Here we look at 9 crystals of space group Imm2. For each one, the density, minimum direct gap, lattice parameter c and mean nearest-neighbour distance were computed with rev-vdW-DF2, using Quantum ESPRESSO, and the results are collected in the table.

| crystal | density (g/cm³) | minimum direct gap (eV) | c (Å) | mean nearest-neighbour distance (Å) |
|---|---|---|---|---|
| WMoTe3S | 8.1 | 0.4 | 5.97 | 2.63 |
| WTeSe | 9.2 | 1.0 | 5.92 | 2.61 |
| Mo2Se3S | 6.4 | 1.1 | 5.66 | 2.49 |
| WMo3Te2S6 | 6.3 | 0.7 | 5.60 | 2.46 |
| W3MoS8 | 6.9 | 1.5 | 5.49 | 2.41 |
| WMo3S8 | 5.6 | 1.5 | 5.49 | 2.41 |
| AlB3SbN3 | 3.6 | 1.8 | 5.24 | 1.59 |
| AlB3AsN3 | 3.1 | 2.1 | 5.06 | 1.57 |
| AlB3PN3 | 2.4 | 2.2 | 4.97 | 1.55 |

For minimum direct gap, the table runs from 0.4 eV for WMoTe3S up to 2.2 eV for AlB3PN3. In this table, lattice parameter c and minimum direct gap tend to pull against each other, with a larger lattice parameter c in most cases pairing with a smaller minimum direct gap.

The trend breaks for WTeSe and WMo3Te2S6: WTeSe has a larger lattice parameter c (5.92 Å, against 5.60 Å for WMo3Te2S6), but the minimum direct gap of WTeSe is larger, at 1.0 eV against 0.7 eV. In AlB3PN3 2.2 eV, AlB3AsN3 2.1 eV, AlB3SbN3 1.8 eV, a single element is replaced by the next one down its group each time, and the minimum direct gap goes down with each replacement. Calculations like these do not tell us whether all of these crystals can actually be made. Some of them exist only on paper.